## Table of band gaps, crystals of space group P6_222

For 9 crystals of space group P6_222, the band gaps were calculated in GPAW with r2SCAN. The results are tabulated here. All structures had been relaxed with PBE prior to the calculations. The column of mean atomic mass comes from the chemical formula alone.

| crystal | band gap (eV) | mean atomic mass (u) |
|---|---|---|
| SnO2 | 2.4 | 50.2 |
| NbGe2 | 0.0 | 79.4 |
| TaSi2 | 0.0 | 79.0 |
| MoSi2 | 0.2 | 50.7 |
| LaPt2B | 0.0 | 135.0 |
| GeO2 | 3.6 | 34.9 |
| SiO2 | 6.2 | 20.0 |
| CrSi2 | 0.6 | 36.1 |
| NbSi2 | 0.0 | 49.7 |

Along SiO2 6.2 eV, GeO2 3.6 eV, SnO2 2.4 eV, one element moves down its group and the band gap drops each time. A higher mean atomic mass mostly goes with a smaller band gap in this table. One case against the trend: for MoSi2 the mean atomic mass is 50.7 u and the band gap is 0.2 eV, for NbSi2 the mean atomic mass is 49.7 u and the band gap is 0.0 eV. The higher mean atomic mass here comes with the larger band gap. The mean band gap is 4.1 eV among the 3 crystals that contain oxygen and 0.1 eV among the others.